# Computed values of density and effective electron mass: crystals that contain aluminium

Calculations with r2SCAN in VASP 6.6.1 gave the density and effective electron mass shown here for 12 crystals that contain aluminium.

| crystal | density (g/cm³) | electron mass (mₑ) |
|---|---|---|
| AlCoBi2O6 (R3) | 9.0 | 0.92 |
| Al2AgAuO4 (P-6m2) | 7.9 | 0.56 |
| Mg3Sc2Al3InO12 (Cm) | 4.0 | 0.43 |
| Al2Ga3In2BP8 (Pm) | 3.8 | 0.35 |
| AlB3P4 (Cm) | 2.8 | 0.35 |
| AlGa2In3N6 (Amm2) | 7.5 | 0.28 |
| AlGa2Sb2P (P3m1) | 4.7 | 0.17 |
| AlCdSbS (R3m) | 4.4 | 0.16 |
| Al3GaSb2As2 (Cmm2) | 4.3 | 0.14 |
| AlGaAg2Se4 (I-4) | 5.3 | 0.13 |
| AlIn3Sb2P2 (Cmm2) | 4.9 | 0.07 |
| AlIn4N5 (R3m) | 6.3 | 0.05 |

In this set, the effective electron mass shows no clear dependence on the density.